## Calculated band gap and effective electron mass of crystals of space group R-3m that contain nitrogen

Calculated values (PBE, VASP) of the band gap and effective electron mass are tabulated for 7 crystals of space group R-3m that contain nitrogen. Prior to these calculations, all structures had been relaxed with PBEsol.

```
crystal	band gap (eV)	electron mass (mₑ)
YSc2Al2N5	0.42	0.31
YSc2Ga2N5	0.96	0.41
Sc2InBN4	1.24	0.60
YSc2In2N5	1.33	0.59
ScInN2	1.89	0.71
SiGe5N8	2.22	0.40
MgGeN2	2.47	0.40
```

In this set, the band gap and the effective electron mass appear unrelated. The 3 crystals that contain indium have a mean effective electron mass of 0.63 mₑ, the others one of 0.38 mₑ.